### Results for selenium vacancies in crystals that contain selenium: defect formation energy and outward shift of the neighbours

This section reports calculated values of the defect formation energy and outward shift of the neighbours for 8 selenium vacancies in crystals that contain selenium. All calculations were carried out in UPET at the PET-MAD-S 1.6+D3(BJ) level.

```
crystal      crystal structure                                                                 defect  defect formation energy (eV)  mean outward shift of neighbours (Å)
Ga4Se3S                   P3m1                             Se vacancy (site 1 of 3), cell of 31 atoms                          3.32                                 -0.28
NaCuSe                    Cmme  Se vacancy, +0.8% biaxial strain in the (110) plane, cell of 23 atoms                          3.28                                 -0.27
Al4SeS3                   P3m1                                           Se vacancy, cell of 31 atoms                          3.27                                 -0.26
Ga8Se5S3                  P3m1                             Se vacancy (site 2 of 5), cell of 47 atoms                          3.12                                 -0.33
In2TeSe                   P3m1                             Se vacancy (site 2 of 2), cell of 31 atoms                          3.07                                 -0.28
BiSb3Te3Se3                R3m                             Se vacancy (site 2 of 3), cell of 29 atoms                          1.78                                 -0.05
ZrSnSe4                  P-3m1                            Se vacancy (next to 3 Sn), cell of 23 atoms                          1.67                                  0.05
GeSn3Se8                  P2/m                             Se vacancy (site 1 of 4), cell of 23 atoms                          1.66                                  0.03
```

- Crystals with a higher defect formation energy tend to have a smaller outward shift of the neighbours, although the relation is not strict.
- Against this tendency, the Se vacancy in NaCuSe has a higher defect formation energy than the Se vacancy in Ga8Se5S3 (3.28 eV and 3.12 eV) but a larger outward shift of the neighbours (-0.27 Å and -0.33 Å).
- Taken as a group, the 3 crystals that contain sulfur have a mean defect formation energy of 3.24 eV, against 2.29 eV for the rest of the table.
- Of all crystals listed, the Se vacancy in Ga4Se3S shows the highest defect formation energy (3.32 eV). At the other end of the range stands the Se vacancy in GeSn3Se8, with 1.66 eV.

All defects considered are neutral. Their energies refer to atoms exchanged with the pure elements.